## Table of densities of states near the Fermi level for crystals of space group P3m1

I calculated the densities of states near the Fermi level of 10 crystals of space group P3m1 with r2SCAN+rVV10, using VASP 6.6.1, and put the results in the table below. I took the crystal structures from an earlier relaxation with r2SCAN+D3(BJ) and did not relax them again. The mean atomic mass isn't a calculated result. It follows directly from the formula.

```
crystal      mean atomic mass (u)  DOS within 0.2 eV of the Fermi level (states/eV per atom)
TaReTe2S2                  114.41                                                      0.760
PtMoTe2Se2                 117.36                                                      0.489
TaWSe2S2                    97.81                                                      0.403
InB3PN3                     27.53                                                      0.272
NbSn2SeS5                   63.29                                                      0.270
Hf2TiTe2Se4                108.44                                                      0.263
TaSn2SeS5                   73.07                                                      0.237
Hf2PtTe2Se4                124.79                                                      0.147
ZrHfTeSe3                  105.70                                                      0.137
InB2PN2                     32.57                                                      0.121
```

I get the highest density of states near the Fermi level for TaReTe2S2, 0.760 states/eV per atom, and the lowest density of states near the Fermi level for InB2PN2, 0.121 states/eV per atom. For these entries the mean atomic mass and the density of states near the Fermi level look unrelated, at least without a clear trend one way or the other. The mean density of states near the Fermi level is 0.467 states/eV per atom among the 3 crystals that contain tantalum, against 0.243 states/eV per atom among those that don't.